The table gives calculated values of the lattice parameter a, band gap and elastic constant C11 for 10 crystals with the cubic perovskite structure that contain bromine. The calculations were done in VASP with PBEsol.

| crystal | a (Å) | band gap (eV) | C11 (GPa) |
|---|---|---|---|
| CsCaBr3 | 5.65 | 4.389 | 50.1 |
| CsSrBr3 | 5.90 | 4.161 | 46.4 |
| CsPbBr3 | 5.88 | 1.430 | 51.2 |
| RbPbBr3 | 5.86 | 1.427 | 52.4 |
| TlPbBr3 | 5.82 | 1.375 | 56.1 |
| RbCdBr3 | 5.46 | 0.698 | 54.9 |
| CsCdBr3 | 5.49 | 0.683 | 54.7 |
| CsGeBr3 | 5.46 | 0.316 | 58.2 |
| CsScBr3 | 5.35 | 0.000 | 67.4 |
| CsHgBr3 | 5.55 | 0.000 | 48.3 |

Of the crystals in the table, CsScBr3 has the highest elastic constant C11, at 67.4 GPa, and CsSrBr3 has the lowest elastic constant C11, at 46.4 GPa. As a rough trend, the elastic constant C11 is lower for crystals whose lattice parameter a is larger. RbPbBr3 and CsHgBr3 go against this tendency. RbPbBr3 has the larger lattice parameter a of the two (5.86 Å against 5.55 Å), but its elastic constant C11 (52.4 GPa) is higher than that of CsHgBr3 (48.3 GPa).